# Table of surface energy, work function and maximum atomic spin moment for films with (11-20) faces that contain copper

Listed below are the surface energy, work function and maximum atomic spin moment of 8 films with (11-20) faces that contain copper. All values were calculated with PBE in Quantum ESPRESSO.

| crystal | crystal structure | film | surface energy (J/m²) | work function (eV) | max. spin moment of an atom (μB) |
|---|---|---|---|---|---|
| MnCuSe2(11-20) | R-3m | 5.6 Å | 0.6 | 4.435 | 4.1 |
| AlCoCu(11-20) | P3m1 | 5.3 Å | 1.5 | 4.197 | 1.6 |
| MnCu(11-20) | R-3m | 7.7 Å | 1.5 | 3.904 | 3.8 |
| Ni2Cu5(11-20) | R-3m | 6.3 Å | 1.8 | 4.476 | 0.5 |
| CuRh(11-20) | WC type | 8.0 Å | 1.8 | 4.472 | 0.0 |
| NiCu(11-20) | R-3m | 5.0 Å | 2.0 | 4.448 | 0.6 |
| CoNiCu(11-20) | P3m1 | 5.0 Å | 2.1 | 4.425 | 1.9 |
| Ni2Cu(11-20) | CdI2 type | 5.0 Å | 2.1 | 4.417 | 0.7 |

Of all entries, Ni2Cu5(11-20) has the largest work function and MnCu(11-20) the smallest work function, with 4.476 eV and 3.904 eV. Where the maximum atomic spin moment is larger, the work function is mostly smaller. Against this tendency, MnCuSe2(11-20) has a larger maximum atomic spin moment than AlCoCu(11-20) (4.1 μB and 1.6 μB) and still a larger work function (4.435 eV and 4.197 eV).